Below are calculated values of the band gap, mean nearest-neighbour distance and ionisation energy for 9 films that contain oxygen. The method throughout was r2SCAN+D3(BJ)-ATM, run in the unnamed plane-wave code.

\begin{tabular}{lrrrrr}
\hline
crystal & crystal structure & film & band gap (eV) & mean nearest-neighbour distance (Å) & ionisation energy (eV) \\
\hline
SiGeO4(100) & Cmmm & 9.2 Å & 3.45 & 1.76 & 8.16 \\
MgSnO3(11-20) & R-3 & 5.3 Å & 2.64 & 1.99 & 7.11 \\
KBrO3(11-20) & R3m & 11.8 Å & 4.51 & 1.88 & 6.77 \\
SiGeN2O(001) & P2\_1 & 19.2 Å & 3.28 & 1.69 & 6.70 \\
TaNbO5(010) & P2\_1/m & 5.7 Å & 2.92 & 1.86 & 6.48 \\
Sc6TeO12(10-11) & R-3 & 11.8 Å & 3.52 & 1.96 & 6.43 \\
LaScO3(001) & Pnma & 5.6 Å & 3.94 & 2.09 & 5.78 \\
Li2MgZrO4(100) & I-4m2 & 4.2 Å & 4.37 & 2.05 & 5.52 \\
Mg3Zn2O5(110) & I4/mmm & 8.5 Å & 2.81 & 2.09 & 5.07 \\
\hline
\end{tabular}

- Ionisation energy runs from 5.07 eV for Mg3Zn2O5(110) up to 8.16 eV for SiGeO4(100).
- Where the ionisation energy is higher, the mean nearest-neighbour distance is mostly smaller, though not in every case.
- Compare MgSnO3(11-20) and TaNbO5(010). Although MgSnO3(11-20) has the higher ionisation energy (7.11 eV, with 6.48 eV for TaNbO5(010)), its mean nearest-neighbour distance is larger, at 1.99 Å against 1.86 Å.
- Mean ionisation energy: 5.90 eV for the 3 crystals that contain magnesium, 6.72 eV for all the others.